Mean nearest-neighbour distance and formation energy of crystals that contain tin

Below are the mean nearest-neighbour distance and formation energy of 13 crystals that contain tin. The calculations used SevenNet-0 as implemented in SevenNet. Unlike the other columns, the mean atomic mass is fixed by the formula alone.

```
crystal         structure  mean nearest-neighbour distance (Å)  mean atomic mass (u)  formation energy (eV/atom)
MgSnO3                R-3                                 2.07                 38.20                      -2.123
NiAuSn8              C222                                 2.75                120.53                      -0.129
HfSiSn2O8            P3m1                                 1.80                 47.67                      -2.164
Co3Sn2Se2            R-3m                                 2.40                 81.74                      -0.260
HfSnO4             P2_1/m                                 2.06                 60.20                      -2.556
Cu5Sn3              P-6m2                                 2.61                 84.23                       0.106
ZnSnO2               Pmmn                                 2.13                 54.02                      -1.088
Ba3SrZr2Sn2O12       I4mm                                 2.26                 55.57                      -2.754
SnSiO4            P-42_1m                                 1.84                 35.13                      -2.053
Ge5Sn3                 R3                                 2.60                 89.91                       0.119
NaLaHfSnO6          F-43m                                 2.21                 55.51                      -2.648
SnSO5                Pnma                                 1.61                 32.97                      -1.303
Co2Cu2AgAuSn2        Pmmm                                 2.71                 98.40                       0.118
```

The mean nearest-neighbour distance ranges from 1.61 Å for SnSO5 to 2.75 Å for NiAuSn8. Crystals with a larger mean nearest-neighbour distance mostly have a higher mean atomic mass as well. The tendency does not hold for ZnSnO2 and HfSnO4. Although ZnSnO2 has a larger mean nearest-neighbour distance (2.13 Å against 2.06 Å), its mean atomic mass of 54.02 u is lower than the 60.20 u of HfSnO4.

Not all of these crystals are necessarily possible to make, and calculations of this kind cannot decide this. Some exist only on paper.